# Films that contain oxygen: ionisation energy and electron affinity

For 9 films that contain oxygen, the ionisation energy and electron affinity were calculated with AM05, using SIESTA 5.4.2. The values are given in the table below. Prior to these calculations, all structures were relaxed with PBEsol.

```
crystal          crystal structure                     film  ionisation energy (eV)  electron affinity (eV)
NbCrO4(100)                  I-4m2                    7.7 Å                     4.8                     4.6
ZrO2(010)                     Pnma                    5.1 Å                     5.6                     2.0
InGaZnO4(11-20)                R3m                    5.0 Å                     5.7                     4.4
ZrGeSO3(001)                     –   10 Å, S at the surface                     5.7                     4.7
CdO(001)                 rock salt                    4.7 Å                     4.9                     4.8
LuYO3(11-20)              P6_3/mmc                    5.5 Å                     3.9                     1.3
ZrGeSeO3(001)                    –  10 Å, Se at the surface                     4.7                     4.4
ZrTiO4(001)                   C2/m                   12.9 Å                     7.9                     4.9
SrCu2O3(100)                  Pmmn                    7.9 Å                     4.0                     4.0
```

- Crystals with a larger electron affinity mostly have a higher ionisation energy as well.
- This does not hold for CdO(001) and InGaZnO4(11-20). The electron affinity of CdO(001) is larger (4.8 eV against 4.4 eV), but its ionisation energy is lower (4.9 eV against 5.7 eV).
- The tendency is also not followed by ZrGeSeO3(001) and ZrO2(010). For ZrGeSeO3(001), the electron affinity (4.4 eV) is larger than for ZrO2(010) (2.0 eV), but the ionisation energy (4.7 eV) is lower than for ZrO2(010) (5.6 eV).